Collected here are 10 crystals that contain selenium together with their band gaps, as calculated in VASP with LAK. The geometries were taken from an earlier relaxation with PBEsol, a method different from the one used here. The column with the mean atomic mass comes from the formula of each crystal, not from the calculations.

\begin{tabular}{lrrr}
\hline
crystal & structure & mean atomic mass (u) & band gap (eV) \\
\hline
CuGe4Te3Se2 & Cm & 89.5 & 0.0 \\
BaSn2PbSe6 & P4/mmm & 105.6 & 0.0 \\
KLiSe & P4/nmm & 41.7 & 3.6 \\
Mg4Cd3Se3S4 & R3m & 57.1 & 2.1 \\
In2Se3 & P6\_1 & 93.3 & 1.9 \\
Sn2SeS & R-3m & 87.1 & 0.0 \\
Ta2BiPSe4O4 & Cm & 81.8 & 2.0 \\
Al2CdTe2Se2 & C2 & 82.8 & 2.4 \\
Hg2SeS & P6\_3mc & 128.1 & 0.0 \\
In5CuSe8 & P-42m & 90.7 & 0.7 \\
\hline
\end{tabular}

The band gap and the mean atomic mass largely run against each other: a larger band gap usually comes with a lower mean atomic mass. In2Se3 and Sn2SeS provide a counterexample. The band gap of In2Se3 is larger (1.9 eV against 0.0 eV), but the mean atomic mass of In2Se3 is higher (93.3 u against 87.1 u).

The calculations treat all candidates alike, but they do not show whether each can be made, and some of these crystals are purely hypothetical.